## Results for crystals of space group Pm: minimum direct gap and lattice parameter b

Values of minimum direct gap and lattice parameter b for 12 crystals of space group Pm are given below. They were calculated with SIESTA 5.4.2 at the PBE+D3 level. Whether every crystal here can be made is not shown by these calculations. Some are known only on paper.

```
crystal,minimum direct gap (eV),b (Å)
BiSb3Te2Se4,0.316,4.22
Ga3In5Se5S3,0.463,3.92
Ga8Te3Se3S2,0.496,3.93
Cd3HgSeS3,0.582,4.20
Al8Te3Se3S2,1.028,3.87
Zn3HgS4,1.314,3.90
MgZnO2,1.862,3.30
Ga3AlN4,2.335,3.19
RbNaH2O2,2.559,4.08
CsNaH2O2,2.595,4.20
KNaH2O2,2.944,3.84
LaBrCl2,3.466,4.46
```

For these crystals, the lattice parameter b and the minimum direct gap appear unrelated. With 3.87 Å and 3.84 Å, the lattice parameters b of Al8Te3Se3S2 and KNaH2O2 nearly match. Their minimum direct gaps, 1.028 eV and 2.944 eV, do not. LaBrCl2 and BiSb3Te2Se4 mark the two ends of the minimum direct gap range. The value is 3.466 eV for LaBrCl2 and 0.316 eV for BiSb3Te2Se4.